Mean nearest-neighbour distance and density of states near the Fermi level in a set of crystals of space group I4/mmm

The table lists 9 crystals of space group I4/mmm with their mean nearest-neighbour distance and density of states near the Fermi level. All values were calculated with r2SCAN+rVV10 in the unnamed plane-wave code.

| crystal | mean nearest-neighbour distance (Å) | DOS within 0.2 eV of the Fermi level (states/eV per atom) |
|---|---|---|
| LiAu8 | 2.82 | 0.27 |
| Sr2Ti2P2OF2 | 2.34 | 0.38 |
| LiMg2P2 | 2.69 | 0.39 |
| Si3Sn | 2.85 | 0.48 |
| BaFe2As2 | 2.51 | 0.60 |
| PrNi2Si2 | 2.47 | 0.73 |
| Cr2Al | 2.44 | 0.78 |
| LiPt8 | 2.69 | 0.88 |
| V7Fe | 2.52 | 1.06 |

There is no clear link between density of states near the Fermi level and mean nearest-neighbour distance in this table. Si3Sn has the largest mean nearest-neighbour distance in the table, at 2.85 Å. Sr2Ti2P2OF2 has the smallest mean nearest-neighbour distance, at 2.34 Å.